The table lists the lattice parameters a of 19 crystals of space group P-6m2 that contain antimony, calculated with LDA in CP2K. The mean atomic mass is not a calculated quantity. It follows directly from the chemical formula.

| crystal | a (Å) | mean atomic mass (u) |
|---|---|---|
| B4SbN3 | 2.950 | 26 |
| B3SbN2 | 3.074 | 30 |
| B2SbN | 3.293 | 39 |
| AlBSbN | 3.434 | 43 |
| BSb | 3.674 | 66 |
| Co2SbP | 3.526 | 68 |
| AlB3Sb4 | 3.961 | 68 |
| AlB2Sb3 | 3.673 | 69 |
| ScIn2SbP2 | 4.567 | 76 |
| Mn2SbAs | 3.740 | 77 |
| CaZnGeSb2 | 4.250 | 84 |
| Mo2SbP | 3.302 | 86 |
| MoSbBr | 3.231 | 99 |
| LaSb2As3 | 4.078 | 101 |
| Cd4Sb2Se | 4.697 | 110 |
| InAgSb2 | 4.376 | 117 |
| YSbTe4 | 4.219 | 120 |
| LaSbTe4 | 4.374 | 129 |
| BiSbTe4 | 4.103 | 140 |

- Among the listed crystals, lattice parameter a is largest for Cd4Sb2Se (4.697 Å) and smallest for B4SbN3 (2.950 Å).
- In most cases the lattice parameter a is larger where the mean atomic mass is higher.
- For MoSbBr and AlB3Sb4 the trend does not hold: MoSbBr has the higher mean atomic mass (99 u, 68 u for AlB3Sb4), and its lattice parameter a of 3.231 Å is smaller than the 3.961 Å of AlB3Sb4.
- Averaged over the 4 crystals that contain nitrogen, the lattice parameter a is 3.188 Å. The other crystals average 3.985 Å.